## Calculated minimum direct gaps of crystals that contain sulfur

Using GPAW 26.7.0 with PBE, we calculated the minimum direct gaps of 6 crystals that contain sulfur. Here are the numbers. The mean atomic mass in the table comes straight from the formula, not from the calculations.

```
crystal	structure	minimum direct gap (eV)	mean atomic mass (u)
In2CdS4	spinel	1.17	67.18
AlCuS2	Pmn2_1	0.30	38.66
MgZnCd2Se2S2	Fmm2	1.25	67.07
Zr3HfS8	P-43m	0.96	59.05
SnPb2S4	Ama2	1.78	94.48
CoAgSO	R3m	0.24	53.72
```

The largest minimum direct gap in the table belongs to SnPb2S4 (1.78 eV), and the smallest to CoAgSO (0.24 eV). Broadly speaking, the crystals whose minimum direct gap is larger are also the ones whose mean atomic mass is higher. For AlCuS2 against CoAgSO it works the other way: the larger minimum direct gap belongs to AlCuS2 (0.30 eV against 0.24 eV), but the mean atomic mass of AlCuS2 is lower (38.66 u against 53.72 u).